Distance to the site's neighbours and maximum atomic spin moment computed for point defects in crystals that contain titanium

For 14 point defects in crystals that contain titanium, the distance to the site's neighbours and maximum atomic spin moment were calculated with PBEsol in the unnamed plane-wave code and collected in the table below.

| crystal | crystal structure | defect | mean distance to neighbours (Å) | max. spin moment of an atom (μB) |
|---|---|---|---|---|
| SrTiO3 | cubic perovskite | In-doped, cell of 40 atoms | 2.76 | 0.42 |
| TiAl6W | P4/mmm | Fe-doped, cell of 32 atoms | 2.75 | 1.80 |
| TiAlCo2 | Heusler | Si-doped, cell of 32 atoms | 2.45 | 0.65 |
| Ti3Co7Mo3 | R3m | 14.3% Fe | 2.34 | 1.15 |
| BaTiO3 | R3m | Sr-doped, cell of 35 atoms | 2.32 | 0.14 |
| Zr2HfTiO8 | C222 | Y-doped, cell of 36 atoms | 2.22 | 0.34 |
| ZrTi3O8 | P2 | P-doped, cell of 24 atoms | 2.20 | 0.17 |
| TiZnO3 | R-3 | Sb-doped, cell of 40 atoms | 2.08 | 0.09 |
| TiV3O8 | P2/m | 8.33% Sc | 2.06 | 0.85 |
| Ti2SnO6 | C2 | Sb-doped, cell of 36 atoms | 1.97 | 0.15 |
| Hf2TiVO8 | Pm | F-doped, cell of 24 atoms | 1.95 | 1.10 |
| Ba2TiRuO6 | Fm-3m | V-doped, cell of 40 atoms | 1.94 | 1.05 |
| TiSiO4 | P2 | N-doped, cell of 36 atoms | 1.88 | 0.55 |
| TiNi4GeO8 | F-43m | 12.5% N | 1.88 | 1.48 |

In-doped SrTiO3 and Fe-doped TiAl6W had nearly the same distance to the site's neighbours, 2.76 Å and 2.75 Å, but clearly different values of maximum atomic spin moment, 0.42 μB and 1.80 μB. Between the distance to the site's neighbours and the maximum atomic spin moment, the table revealed no consistent tendency. The 11 crystals that contain oxygen had a mean distance to the site's neighbours of 2.11 Å, the others a mean of 2.51 Å.